For 11 crystals of four elements, the table gives minimum optical phonon frequency, Debye temperature and Young's modulus. Everything in it was computed with PBE+D3(BJ) in SIESTA. The mean atomic mass is taken from the formula, not from any of the calculations.

| crystal | structure | min. optical phonon at Γ (cm⁻¹) | elastic Debye temperature (K) | Young's modulus (GPa) | mean atomic mass (u) |
|---|---|---|---|---|---|
| K2MgH2F2 | I4/mmm | 110.70 | 423.3 | 54.95 | 20.36 |
| KAgSnF6 | F-43m | -84.35 | 170.1 | 18.75 | 42.19 |
| Sr2InSbO6 | P4/mmm | -28.14 | 422.1 | 146.14 | 50.78 |
| InBAsP | R3m | 70.20 | 374.9 | 115.24 | 57.88 |
| KSr2AsCl2 | P-6m2 | 50.10 | 221.9 | 36.48 | 60.03 |
| Ga4SbAsP2 | P-42m | 63.99 | 341.0 | 103.31 | 67.19 |
| GaInAsN | I2_12_12_1 | 73.99 | 316.3 | 99.92 | 68.37 |
| ZnCdHgS3 | P3m1 | 27.68 | 211.2 | 49.48 | 79.09 |
| AlGa2In2Sb5 | Imm2 | 36.72 | 228.4 | 63.61 | 100.49 |
| ZnCdHgSe3 | P3m1 | 20.10 | 166.1 | 38.01 | 102.55 |
| RbLuAsI | R3m | 58.63 | 181.2 | 45.06 | 115.56 |

Crystals with a higher Debye temperature mostly have a higher Young's modulus as well, though not in every case. It doesn't hold for K2MgH2F2 and Ga4SbAsP2. With 423.3 K against 341.0 K, K2MgH2F2 has the higher Debye temperature of the two, yet its Young's modulus (54.95 GPa) is lower than that of Ga4SbAsP2 (103.31 GPa). KSr2AsCl2 also goes against the trend when compared with RbLuAsI. Its Debye temperature is higher at 221.9 K against 181.2 K, while its Young's modulus is lower at 36.48 GPa against 45.06 GPa. For the 4 crystals that contain indium, the mean Young's modulus is 106.23 GPa. For all the others it is 49.43 GPa. Negative entries in the phonon table are the usual way of listing imaginary frequencies, so any of them means this form of the structure is not stable. Whether each of these crystals can actually be made isn't something these calculations reveal, and some of them exist only on paper.